### Results for point defects in crystals that contain antimony: outward shift of the neighbours and maximum shift of a host atom

For 9 point defects in crystals that contain antimony, the outward shift of the neighbours and maximum shift of a host atom were calculated with PET-OMAD-S, using UPET. The values are collected below.

```
crystal       crystal structure                                                               defect  mean outward shift of neighbours (Å)  max. shift of a host atom (Å)
Al4GaSb5                   Imm2                                  Sb-on-Ga antisite, cell of 50 atoms                                 0.206                          0.213
AlInSbN                     R3m                                  In-on-Al antisite, cell of 28 atoms                                 0.125                          0.190
Al2In3Sb4As                  Cm                    Sb-on-In antisite (site 3 of 3), cell of 30 atoms                                 0.079                          0.107
Rb2Mg2BiSb                 P4mm                                  Sb-on-Bi antisite, cell of 24 atoms                                -0.011                          0.035
SrCu2Sb2                 P4/nmm                    Cu-on-Sb antisite (4-fold site), cell of 30 atoms                                -0.063                          0.233
Al3SbAs2                   Imm2                                  Al-on-Sb antisite, cell of 30 atoms                                -0.097                          0.432
Ga2InSbAs2                 Imm2  Ga vacancy, −1% biaxial strain in the (001) plane, cell of 29 atoms                                -0.330                          0.593
Al3In2Sb2As3                 Cm                          In vacancy (next to 4 As), cell of 29 atoms                                -0.369                          0.404
Ga2SbP                    P-4m2  Sb vacancy, +1% biaxial strain in the (001) plane, cell of 31 atoms                                -0.455                          0.678
```

Crystals with a larger outward shift of the neighbours mostly have a smaller maximum shift of a host atom, though not in every case. The Sb-on-Ga antisite in Al4GaSb5 and the Sb-on-Bi antisite in Rb2Mg2BiSb go the other way. Although the outward shift of the neighbours of the Sb-on-Ga antisite in Al4GaSb5 is larger (0.206 Å versus -0.011 Å), its maximum shift of a host atom of 0.213 Å is larger than the 0.035 Å found for the Sb-on-Bi antisite in Rb2Mg2BiSb. The 5 crystals that contain aluminium have a mean outward shift of the neighbours of -0.011 Å, the others one of -0.215 Å. No crystal here has an outward shift of the neighbours above that of the Sb-on-Ga antisite in Al4GaSb5, which is 0.206 Å, and none has one below that of the Sb vacancy in Ga2SbP, which is -0.455 Å.